For 15 crystals of space group P4/mmm we have calculated the volume per atom and density with rSCAN, using VASP, and the results are collected in the following table. The column for the mean atomic mass requires no calculation, as it is given by the formula of each crystal.

| crystal | mean atomic mass (u) | volume per atom (Å³) | density (g/cm³) |
|---|---|---|---|
| LiLaAg2 | 90.4 | 23.35 | 6.428 |
| CoTc | 78.0 | 12.00 | 10.848 |
| CoPd | 82.7 | 13.10 | 10.477 |
| AuPt | 196.0 | 16.38 | 19.876 |
| Pb2SeS | 131.4 | 27.85 | 7.833 |
| Al2NiOs | 75.7 | 12.66 | 9.932 |
| SnPb3Se4 | 132.0 | 28.78 | 7.617 |
| NiW | 121.3 | 13.10 | 15.373 |
| Sn2SeS | 87.1 | 25.82 | 5.602 |
| Ge2SeS | 64.1 | 20.96 | 5.075 |
| AlIn | 70.9 | 21.48 | 5.482 |
| ScNbPb2O6 | 64.8 | 13.49 | 7.982 |
| Y2Al8Co | 41.1 | 17.76 | 3.846 |
| NiIr | 125.5 | 12.44 | 16.751 |
| Cr3Re | 85.5 | 12.20 | 11.641 |

We can see a general tendency here: where the volume per atom is larger, the density is mostly lower. Looking closely, Pb2SeS and Y2Al8Co do not fit the pattern. The volume per atom is 27.85 Å³ for Pb2SeS and 17.76 Å³ for Y2Al8Co, while the density is 7.833 g/cm³ for Pb2SeS and 3.846 g/cm³ for Y2Al8Co, so the density of Pb2SeS is higher. Although Pb2SeS has the larger volume per atom, it is the denser of the two, because its atoms are heavier on average: 131.4 u against 41.1 u for Y2Al8Co. Since density is the mean atomic mass divided by the volume per atom, this difference in mass accounts for the result. With 12.66 Å³ and 12.44 Å³, Al2NiOs and NiIr hardly differ in volume per atom, and yet the density of Al2NiOs, 9.932 g/cm³, is clearly distinct from that of NiIr, 16.751 g/cm³. Consider Ge2SeS 20.96 Å³, Sn2SeS 25.82 Å³, Pb2SeS 27.85 Å³. Here one element moves down its group of the periodic table, and the volume per atom grows steadily from one member to the next. The 4 crystals that contain selenium have a mean volume per atom of 25.85 Å³, while the remaining ones average 15.27 Å³.